The following 9 crystals of space group P3m1 that contain nitrogen were calculated with PBEsol in the unnamed plane-wave code, and the table reports their net spin moment per atom, degree of spin polarisation near the Fermi level and volume per atom. The mean atomic mass given in the table is derived from the composition alone.

\begin{tabular}{lrrrr}
\hline
crystal & net moment per atom (μB) & degree of spin polarisation (\%) & mean atomic mass (u) & volume per atom (Å³) \\
\hline
MgVN2 & 0.250 & 98.5 & 25.8 & 10.21 \\
VFe2N3 & 0.096 & 20.8 & 34.1 & 9.57 \\
ZrCr3CN3 & 0.052 & 8.5 & 37.7 & 9.00 \\
ZrTiCrN3 & 0.319 & 3.6 & 38.9 & 9.79 \\
VAlAsN & 0.508 & 50.4 & 41.7 & 15.58 \\
ZrCrCN & 0.405 & 61.0 & 42.3 & 10.65 \\
Zr2TiMoN4 & 0.033 & 1.6 & 47.8 & 10.91 \\
ZrTiMo2N4 & 0.047 & 10.1 & 48.4 & 10.23 \\
VW3N4 & 0.025 & 2.3 & 82.3 & 11.29 \\
\hline
\end{tabular}

The net spin moment per atom is largest for VAlAsN and smallest for VW3N4, with values of 0.508 μB and 0.025 μB respectively. Taken as a whole, the entries with a higher degree of spin polarisation near the Fermi level also show a larger net spin moment per atom in most cases. A case that does not fit is the comparison of MgVN2 (degree of spin polarisation near the Fermi level 98.5 %, net spin moment per atom 0.250 μB) with VAlAsN (degree of spin polarisation near the Fermi level 50.4 %, net spin moment per atom 0.508 μB), where the higher degree of spin polarisation near the Fermi level is accompanied by a smaller net spin moment per atom.